The table lists 8 films that contain magnesium. For each crystal it gives the electron affinity, band gap and ionisation energy. All values were calculated with PBEsol in CP2K 2026.2. The crystal structures were relaxed beforehand with r2SCAN.

| crystal | crystal structure | film | electron affinity (eV) | band gap (eV) | ionisation energy (eV) |
|---|---|---|---|---|---|
| MgBi2O6(100) | P4_2/mnm | 9.7 Å | 7.3 | 0.461 | 7.760 |
| MgZn2O3(010) | Imm2 | 14.5 Å | 4.8 | 1.488 | 6.253 |
| MgCdTe2(11-20) | R3m | 11.4 Å | 3.7 | 1.754 | 5.502 |
| Sr2MgWO6(100) | I4/m | 8.2 Å | 3.6 | 1.879 | 5.497 |
| MgZnTe2(11-20) | P3m1 | 6.6 Å | 3.3 | 2.286 | 5.613 |
| Li2MgZrO4(100) | I-4m2 | 6.3 Å | 2.3 | 2.929 | 5.261 |
| MgTaNbO6(100) | P-42_1m | 4.7 Å | 5.0 | 3.113 | 8.078 |
| BaMgC2O6(11-20) | R-3m | 7.5 Å | 2.7 | 3.741 | 6.488 |

MgBi2O6(100) has the largest electron affinity in the table, at 7.3 eV. Li2MgZrO4(100) has the smallest, at 2.3 eV. Crystals with a higher ionisation energy mostly have a larger electron affinity as well. This is a tendency, not a strict rule. An exception: BaMgC2O6(11-20) has an ionisation energy of 6.488 eV, above the 5.502 eV of MgCdTe2(11-20). Its electron affinity, 2.7 eV, is smaller than the 3.7 eV of MgCdTe2(11-20).